## Films that contain hafnium, calculated surface energy and mean nearest-neighbour distance

Below are calculated values of the surface energy and mean nearest-neighbour distance for 11 films that contain hafnium. The method throughout was CHGNet 0.3.0, run in the chgnet package.

```
crystal        crystal structure    film  surface energy (J/m²)  mean nearest-neighbour distance (Å)
HfO2(110)               I4_1/amd   7.0 Å                   1.55                                1.995
Hf3Si2(101)               P4/mbm   8.0 Å                   1.61                                2.628
HfN(10-10)             NiAs type   5.4 Å                   1.01                                2.195
HfWO4(010)                  Cmmm   7.0 Å                   0.63                                1.994
HfGe2(010)                  Cmcm   7.4 Å                   0.65                                2.770
HfTiO4(010)                   Pc   5.0 Å                   0.62                                1.916
HfTe2(001)                 Fd-3m  14.1 Å                   0.12                                2.852
ZrHfN2(10-10)               R-3m   5.5 Å                   1.30                                2.116
Hf2Pd(100)                I4/mmm   9.8 Å                   1.51                                2.801
HfPdSi(010)                 Pnma   7.7 Å                   1.25                                2.533
HfTaN2(11-20)              P-6m2   6.0 Å                   1.09                                2.120
```

The mean nearest-neighbour distance is largest for HfTe2(001) (2.852 Å) and smallest for HfTiO4(010) (1.916 Å). Sorting by surface energy does not bring the mean nearest-neighbour distance into any recognisable order here.